### Band gaps for a set of crystals of 5 elements

Here we list band gaps for 6 crystals of 5 elements. The calculations used r2SCAN and were run in VASP. The structures used here come from an earlier relaxation with rev-vdW-DF2. The column for mean atomic mass is taken from the formula. No calculation was needed for it.

| crystal | mean atomic mass (u) | band gap (eV) |
|---|---|---|
| WMoTe2SeS (P3m1) | 108 | 0.6 |
| Pd2Pt2TeSe6S (P1) | 103 | 0.3 |
| Ge2Sn2Te2SeS (Pm) | 94 | 0.5 |
| ReMo3Te2SeS5 (Pm) | 81 | 0.0 |
| VMoTeSe2S (P3m1) | 77 | 0.0 |
| ReMo3TeSe2S5 (Pm) | 77 | 0.0 |

Crystals with a larger band gap mostly have a higher mean atomic mass as well. There are exceptions. The trend does not hold for Ge2Sn2Te2SeS and Pd2Pt2TeSe6S. Band gap: 0.5 eV for Ge2Sn2Te2SeS, 0.3 eV for Pd2Pt2TeSe6S. Mean atomic mass: 94 u for Ge2Sn2Te2SeS, 103 u for Pd2Pt2TeSe6S. So Ge2Sn2Te2SeS has the larger band gap, but its mean atomic mass is lower.